Calculations with revPBE, run in SIESTA, provide the surface energy and density of states near the Fermi level of the 7 films that contain silicon below.

```
crystal         crystal structure    film  surface energy (J/m²)  DOS within 0.2 eV of the Fermi level (states/eV per atom)
ZrCo2Si2(100)              I4/mmm   3.7 Å                    2.4                                                      0.951
HfNi2Si2(100)              I4/mmm   5.6 Å                    2.2                                                      0.769
TiVSi4(010)                  Amm2   6.9 Å                    1.7                                                      0.537
Pt2Si(101)                 I4/mmm   9.9 Å                    1.3                                                      0.350
TiSi(010)                    Cmmm  10.3 Å                    1.1                                                      0.699
CaSi2(10-11)                 R-3m  12.9 Å                    0.9                                                      0.426
Y2AlSi2Sn(010)               C2/m   4.2 Å                    0.9                                                      0.481
```

ZrCo2Si2(100) shows the highest density of states near the Fermi level in the table, at 0.951 states/eV per atom, while Pt2Si(101) shows the lowest density of states near the Fermi level, at 0.350 states/eV per atom. Crystals with a higher density of states near the Fermi level tend to have a higher surface energy as well, though not in every case. Y2AlSi2Sn(010) runs against this trend. Its density of states near the Fermi level is higher than that of Pt2Si(101) (0.481 states/eV per atom against 0.350 states/eV per atom), yet its surface energy is lower (0.9 J/m² against 1.3 J/m²).